## Overview of the calculated longitudinal speed of sound and Poisson's ratio of crystals that contain gallium

Calculations with MACE-MPA-0+D3(BJ), carried out in MACE, provided the longitudinal speed of sound and Poisson's ratio of the 18 crystals that contain gallium given in the table. The mean atomic mass is given for reference and is derived from the chemical formula alone.

```
crystal	structure	mean atomic mass (u)	longitudinal speed of sound (km/s)	Poisson's ratio
ScAl2GaN4	P4mm	28.08	9.12	0.2393
ScAlGa2O6	R3	30.74	7.90	0.2997
ScGaO3	C2/m	32.54	7.35	0.3072
MnGa2O4	spinel	36.91	6.66	0.3505
Sc2GaInO6	P-3m1	37.04	6.55	0.3696
YAl2Ga2InN6	P1	40.10	6.90	0.3006
LuAlGa2O6	R3	43.74	6.51	0.3042
GaInO3	R-3	46.51	6.41	0.3183
Ga2InN3	Imm2	49.38	6.22	0.2761
Lu2AlGaO6	P-6m2	54.26	5.98	0.2961
GdGaO3	R3c	54.99	4.94	0.3612
Ga3AsP2	I-4m2	57.67	5.51	0.2863
GaInP2	P3m1	61.62	5.16	0.3083
Al2GaInSe6	R3	71.23	4.41	0.3474
Ga2SbAs	Pmc2_1	84.03	4.33	0.2843
Al2GaInSb4	P-4m2	90.69	4.14	0.3150
AlGaIn2Sb3As	Pmm2	95.82	3.90	0.3209
GaInSb2	P3m1	107.02	3.70	0.3070
```

Of the crystals listed, ScAl2GaN4 has the highest longitudinal speed of sound (9.12 km/s) and GaInSb2 the lowest longitudinal speed of sound (3.70 km/s). The longitudinal speeds of sound and mean atomic masses in the table are broadly anticorrelated: crystals with a higher longitudinal speed of sound mostly show a lower mean atomic mass. This trend is not followed by YAl2Ga2InN6 and MnGa2O4. For YAl2Ga2InN6, the longitudinal speed of sound is 6.90 km/s and the mean atomic mass is 40.10 u, while for MnGa2O4 they are 6.66 km/s and 36.91 u. Thus the longitudinal speed of sound of YAl2Ga2InN6 is higher, but its mean atomic mass is higher. The 4 crystals that contain scandium have a mean longitudinal speed of sound of 7.73 km/s, whereas the mean for the remaining crystals is 5.34 km/s. The calculations do not establish that each of these crystals can be made, and several are known only as hypothetical structures.